Results for crystals of space group P3m1: density, volume per atom and formation energy

For 8 crystals of space group P3m1, the density, volume per atom and formation energy were calculated with PBE in the unnamed plane-wave code. The results follow. The mean atomic mass is not a computed result. It follows from the chemical formula.

```
crystal       density (g/cm³)  mean atomic mass (u)  volume per atom (Å³)  formation energy (eV/atom)
ZnBe3Hg2Te6              6.19                   105                  28.2                      -0.220
TiRu6Si3Ge3              8.16                    74                  15.0                      -0.240
Zr2Si3C5                 4.23                    33                  12.8                      -0.083
Si2Ge3Sn3                4.78                    79                  27.4                       0.097
In3Cu2Au4Pd3            10.93                   132                  20.0                       0.006
NbAl2Mo3N6               7.45                    43                   9.6                      -0.614
Si4Ge3C                  3.76                    43                  18.9                       0.294
Zr2NbW3N6               11.55                    76                  10.9                      -0.619
```

The highest formation energy in the table belongs to Si4Ge3C (0.294 eV/atom), the lowest to Zr2NbW3N6 (-0.619 eV/atom). The density and the formation energy broadly move in opposite directions across the table.

The trend does not hold for In3Cu2Au4Pd3 against ZnBe3Hg2Te6. Although In3Cu2Au4Pd3 has a higher density, 10.93 g/cm³ compared with 6.19 g/cm³, its formation energy of 0.006 eV/atom is higher than the -0.220 eV/atom of ZnBe3Hg2Te6. Crystals that contain silicon, 4 in number, show a mean formation energy of 0.017 eV/atom, while the others show -0.362 eV/atom.

Not all of these crystals need be attainable in practice. Calculations of this type cannot decide that, and some exist only on paper.